We run UPET 0.3.1 with PET-OMAD-S+D3(BJ) on 16 point defects in crystals that contain arsenic and report their calculated defect formation energy and maximum shift of a host atom in the table.

```
crystal       crystal structure                                                                                      defect  defect formation energy (eV)  max. shift of a host atom (Å)
Al6As3PN2                  P31m                                                                 N vacancy, cell of 35 atoms                          3.58                          0.444
AlGa2As3                 Cmc2_1                                                  Ga vacancy (site 1 of 2), cell of 23 atoms                          3.32                          0.356
Ga3AlAs4                   P3m1                                                  Ga vacancy (site 3 of 3), cell of 31 atoms                          3.23                          0.374
In2AsP                     Pmm2                                                  In vacancy (site 6 of 6), cell of 23 atoms                          3.14                          0.701
Al4SbAs2P                    Pm                                        Al vacancy (next to 3 As and 1 Sb), cell of 31 atoms                          2.66                          0.835
AlAs                       Pa-3                                                           Al interstitial, cell of 33 atoms                          1.97                          1.560
PtSbAs                    P2_13                                                         Pt-on-As antisite, cell of 48 atoms                          1.91                          0.133
Al2In3As2P3                  Cm                                            P-on-In antisite (site 2 of 3), cell of 30 atoms                          1.89                          0.297
AlIn5As6                     Cm                                                           Al interstitial, cell of 37 atoms                          1.80                          0.119
Ga4As3P                    Amm2  P-on-Ga antisite (next to 4 As), −1.5% biaxial strain in the (001) plane, cell of 48 atoms                          1.69                          0.060
Ga2SbAs                   P-4m2                                                         As-on-Ga antisite, cell of 32 atoms                          1.49                          0.124
Sb2As2Te3Se3                R3m                                                  Te vacancy (site 2 of 3), cell of 29 atoms                          1.27                          0.227
Ca3Ag3AsP2                P-62m                                                                Ag vacancy, cell of 26 atoms                          0.72                          0.140
GaB3SbAs3                  Pmm2                                                   B vacancy (site 2 of 3), cell of 31 atoms                          0.55                          0.170
Ga2AsP                      R3m                                                          As-on-P antisite, cell of 28 atoms                          0.19                          0.071
AlGa2AsP2                    Cm                                                          P-on-As antisite, cell of 36 atoms                         -0.23                          0.073
```

The maximum shift of a host atom ranges from 0.060 Å for the P-on-Ga antisite in Ga4As3P to 1.560 Å for the Al interstitial in AlAs. Where the maximum shift of a host atom is larger, the defect formation energy is usually higher too. The Al interstitial in AlAs and the Ga vacancy in AlGa2As3 run against this tendency: the Al interstitial in AlAs has the larger maximum shift of a host atom of the two (1.560 Å against 0.356 Å), yet its defect formation energy, 1.97 eV, is lower than that of the Ga vacancy in AlGa2As3, 3.32 eV. Another exception involves the B vacancy in GaB3SbAs3 and the Al interstitial in AlIn5As6. Although the maximum shift of a host atom of the B vacancy in GaB3SbAs3 is larger (0.170 Å against 0.119 Å), the defect formation energy of the B vacancy in GaB3SbAs3 is lower than that of the Al interstitial in AlIn5As6 (0.55 eV against 1.80 eV).